# A table of minimum direct gaps for crystals that contain zinc

Using VASP with PBE+D3(BJ), the minimum direct gaps were calculated for 19 crystals that contain zinc, and the table below gives the values. Structural relaxation had already been done with PBE, and the calculations use those structures. Unlike the other columns, the mean atomic mass is not calculated but follows directly from the formula.

```
crystal              mean atomic mass (u)  minimum direct gap (eV)
MgZnO2 (R-3m)                          30                    2.730
ZnS (P6_3mc)                           49                    2.034
ZnAlInO4 (R3m)                         39                    1.753
Zn4SiGeSn2O12 (R3)                     40                    1.466
Zn4SeS3 (P3m1)                         55                    1.438
Zn5Se3S2 (I-4m2)                       63                    1.415
MgZn2O3 (P6_3mc)                       34                    1.327
CdZnS2 (R3m)                           60                    1.286
MgZn3O4 (Amm2)                         36                    1.269
ZnGeP2 (I-42d)                         50                    1.169
InGaZnO4 (R3m)                         45                    1.096
Zn3TeSeS (Cm)                          72                    0.971
ZnSe2 (Pa-3)                           74                    0.951
Zn4CdTe4S (Imm2)                       92                    0.911
ZnIn2Se4 (I-42m)                       87                    0.842
ZnSnO3 (C2/m)                          46                    0.710
Zn3P2 (Ia-3)                           52                    0.365
Zn3Cd3Te4Se2 (P3m1)                   100                    0.205
ZnHgSeS (P3m1)                         94                    0.189
```

On the whole, a higher mean atomic mass goes with a smaller minimum direct gap in this table. Zn5Se3S2 and ZnSnO3 run against this tendency: the mean atomic mass of Zn5Se3S2 is higher (63 u against 46 u), yet its minimum direct gap is larger (1.415 eV against 0.710 eV).